Table of calculated Young's modulus, bulk modulus, elastic constant C33 and elastic constant C44 for crystals that contain magnesium

For 16 crystals that contain magnesium, the Young's modulus, bulk modulus, elastic constant C33 and elastic constant C44 were calculated with PBE using VASP 6.6.1. The results are collected in the following table.

```
crystal	Young's modulus (GPa)	bulk modulus (GPa)	C33 (GPa)	C44 (GPa)
KMgSb (P4/nmm)	35.74	22.5	33.59	11.32
CaMgTeSe (R3m)	67.57	46.5	83.67	28.85
MgSe (wurtzite)	42.71	45.3	69.26	14.70
Mg2Hg2SeS3 (P3m1)	44.73	50.1	80.15	14.34
MgB2 (P6/mmm)	284.42	149.4	258.67	72.47
MgZn2N2 (P-3m1)	144.42	126.2	163.61	64.95
MgPbSeS (R3m)	76.16	56.6	95.87	35.71
Mg2ZnS3 (P3m1)	60.64	59.7	106.89	18.79
Mg2PI (P3m1)	48.89	44.1	89.61	7.37
Mg6Zn2BN (P4/mmm)	78.76	56.8	117.29	22.10
MgCd2Se3 (P6_3mc)	40.34	45.0	73.04	13.07
Mg2CdBiCl3 (P4/mmm)	54.15	39.8	88.22	17.44
Mg4ZnSe5 (I4/m)	99.49	62.7	114.09	42.24
MgS (wurtzite)	52.55	55.8	80.89	18.79
Mg2ZrSnO6 (P4/mmm)	178.96	156.1	301.43	48.66
Mg2AsI (R3m)	20.33	16.4	12.57	4.01
```

The highest Young's modulus in the table belongs to MgB2 (284.42 GPa), the lowest to Mg2AsI (20.33 GPa). In general, the Young's modulus is higher where the elastic constant C33 is higher, with some exceptions. Not every pair follows the trend, however. Mg2PI has a higher elastic constant C33 than CaMgTeSe, with 89.61 GPa compared with 83.67 GPa, but its Young's modulus of 48.89 GPa is lower than the 67.57 GPa of CaMgTeSe.